Calculated values of elastic constant C44, formation energy, elastic constant C33 and band gap are reported here for 9 crystals of two elements. All calculations used LDA as implemented in CP2K.

```
crystal,structure,C44 (GPa),formation energy (eV/atom),C33 (GPa),band gap (eV)
SnS2,P6_3mc,14.00,-0.4967,36,0.70
InSe,P6_3/mmc,7.99,-0.4938,37,0.28
Y2Se3,R-3m,7.72,-1.8753,42,1.42
VSe2,CdI2 type,19.80,-0.7418,43,0.00
SnO,P4/nmm,30.85,-1.3872,47,0.00
AsP3,R-3m,75.32,0.0017,66,0.00
MgS,wurtzite,18.67,-1.4416,86,3.07
Ge7C,R3,51.18,0.3812,133,0.00
Ge7C,P3m1,52.63,0.3564,210,0.00
```

The elastic constant C33 ranges from 36 GPa for SnS2 to 210 GPa for Ge7C (P3m1). Where the elastic constant C44 is higher, the elastic constant C33 is usually higher too. The tendency does not hold for SnS2 compared with Y2Se3. With elastic constant C44 values of 14.00 GPa and 7.72 GPa, their elastic constants C33 are 36 GPa and 42 GPa, so the elastic constant C33 of SnS2 is lower. The mean elastic constant C33 is 41 GPa among the 3 crystals that contain selenium and 96 GPa among the rest. LDA usually underestimates band gaps relative to measurement.